The distance to the site's neighbours and change in volume per atom of 16 point defects in crystals that contain arsenic follow. They were calculated with UPET, using PET-OMat-S+D3(BJ).

```
crystal      crystal structure                                                               defect  mean distance to neighbours (Å)  change in volume (%)
AlIn3As2P2                Pmm2                                            N-doped, cell of 32 atoms                             2.23                -2.837
In3AsP2                   P3m1                                           Ru-doped, cell of 24 atoms                             2.31                -2.799
Mg4AsBr3Cl2              P-62m                                                               25% Cu                             2.57                -2.316
Al3Sb2As                  P3m1                                           Se-doped, cell of 36 atoms                             2.56                -1.214
Ga4InAs3P2                 R3m                                           Ge-doped, cell of 40 atoms                             2.45                -1.059
In4As3P                  P-42m                     8.33% S, +1.6% biaxial strain in the (001) plane                             2.69                -0.223
Al8BiAs7                  Pmm2                                           Ga-doped, cell of 32 atoms                             2.50                 0.067
Al3In2As5                   C2                                           Ga-doped, cell of 30 atoms                             2.47                 0.093
Al2SbAs                     Cm                                                             8.33% Ge                             2.62                 0.153
Al6SbAsP4                   Cm                                           Se-doped, cell of 36 atoms                             2.53                 0.590
AlAs                      Imm2  Sn-doped, −1.5% biaxial strain in the (110) plane, cell of 32 atoms                             2.60                 0.717
AlInAsP                   P3m1                       25% Se, +1% biaxial strain in the (0001) plane                             2.64                 0.987
GaInSbAs                   R3m                                                             14.3% Sn                             2.71                 1.593
Ca2AsI                    P3m1                                                             11.1% Sn                             3.05                 1.641
AlCdAsSe                   R3m                                           Hg-doped, cell of 28 atoms                             2.66                 1.789
Al2Ga2InAs5                R3m                                                               25% Sn                             2.71                 3.246
```

- There is a positive tendency. Where the change in volume per atom is larger, the distance to the site's neighbours is mostly larger too.
- Not every pair fits. For Ga-doped Al3In2As5 the change in volume per atom is 0.093 % and the distance to the site's neighbours is 2.47 Å. For Mg4AsBr3Cl2 with 25% Cu they are -2.316 % and 2.57 Å. The distance to the site's neighbours of Ga-doped Al3In2As5 is smaller, although its change in volume per atom is larger.
- Crystals that contain gallium: 3 entries, mean change in volume per atom 1.260 %. All others: mean change in volume per atom -0.258 %.